## Density and mean nearest-neighbour distance for crystals of two elements

For 13 crystals of two elements I ran LDA calculations in CP2K. The table shows the resulting density and mean nearest-neighbour distance. The mean atomic mass in the table is taken from the formula and is not a calculation result.

| crystal | structure | density (g/cm³) | mean nearest-neighbour distance (Å) | mean atomic mass (u) |
|---|---|---|---|---|
| Bi3Sb | Pm | 9.40 | 2.99 | 187 |
| BiI | C2/m | 7.27 | 3.05 | 168 |
| FeSe | Cmme | 6.34 | 2.31 | 67 |
| ScTe | NiAs type | 5.97 | 2.89 | 86 |
| Ge3Sn | P6_3mc | 5.70 | 2.47 | 84 |
| LaSi | Pnma | 5.63 | 2.79 | 83 |
| ZrI4 | P2/c | 5.22 | 2.75 | 120 |
| BSb | P-6m2 | 5.01 | 2.12 | 66 |
| Al6Se7 | P2_1/m | 4.50 | 2.51 | 55 |
| Si3Ge5 | Cm | 4.45 | 2.37 | 56 |
| Si5Sn3 | Cmm2 | 4.29 | 2.45 | 62 |
| GaS | P-6m2 | 4.11 | 2.31 | 51 |
| Si11Sn | P3m1 | 2.88 | 2.34 | 36 |

BiI has the largest mean nearest-neighbour distance in the table at 3.05 Å, and BSb has the smallest mean nearest-neighbour distance at 2.12 Å. As a rough trend, the entries with a larger mean nearest-neighbour distance also have a higher mean atomic mass. One case that doesn't fit is Al6Se7 compared with FeSe. The mean nearest-neighbour distance of Al6Se7 is 2.51 Å and that of FeSe is 2.31 Å, but the mean atomic mass of Al6Se7 (55 u) is lower than the 67 u of FeSe.